Calculations with GPAW 26.7.0 at the LDA level yielded the electron affinity, band gap and ionisation energy reported below for 14 films that contain lead. Prior to these calculations, all structures were relaxed with PBE.

| crystal | crystal structure | film | electron affinity (eV) | band gap (eV) | ionisation energy (eV) |
|---|---|---|---|---|---|
| Pb2O3(010) | P2_1/c | 5.8 Å | 4.7 | 1.203 | 5.9 |
| SnPbSe2(100) | P4/nmm | 6.5 Å | 4.3 | 0.481 | 4.8 |
| TiSnPb2O6(100) | I4/m | 11.4 Å | 4.3 | 1.935 | 6.3 |
| CdPbTe2(100) | Pmn2_1 | 4.6 Å | 4.3 | 0.965 | 5.2 |
| SnPb2SeS2(11-20) | P3m1 | 6.4 Å | 4.2 | 0.497 | 4.7 |
| Pb5Se3S2(110) | C2/m | 12.3 Å | 4.0 | 0.804 | 4.8 |
| PbS(001) | rock salt | 15.0 Å | 4.0 | 0.716 | 4.7 |
| Pb2SeS(110) | P4mm | 18.4 Å | 4.0 | 0.869 | 4.8 |
| Pb5TeS4(110) | C2/m | 8.2 Å | 3.9 | 1.030 | 4.9 |
| MgPbTeSe(11-20) | R3m | 8.5 Å | 3.8 | 1.498 | 5.3 |
| PbSnS2(11-20) | R-3m | 8.4 Å | 3.8 | 1.034 | 4.8 |
| SnPbO2(110) | Imma | 7.9 Å | 3.6 | 1.362 | 4.9 |
| CdPbTeSe(11-20) | R3m | 4.4 Å | 3.4 | 1.942 | 5.4 |
| PbF2(111) | fluorite | 3.5 Å | 3.3 | 3.357 | 6.7 |

For the 6 crystals that contain sulfur, the mean ionisation energy amounts to 4.8 eV, whereas the other crystals have a mean of 5.6 eV. A higher ionisation energy is mostly found in crystals whose band gap is also larger. This trend does not hold for every pair, however. Of PbS(001) and SnPbSe2(100), PbS(001) has the larger band gap (0.716 eV against 0.481 eV), yet its ionisation energy (4.7 eV) is lower than that of SnPbSe2(100) (4.8 eV). Another case of this kind is MgPbTeSe(11-20), whose band gap of 1.498 eV exceeds the 1.203 eV of Pb2O3(010), yet whose ionisation energy of 5.3 eV is lower than the corresponding 5.9 eV.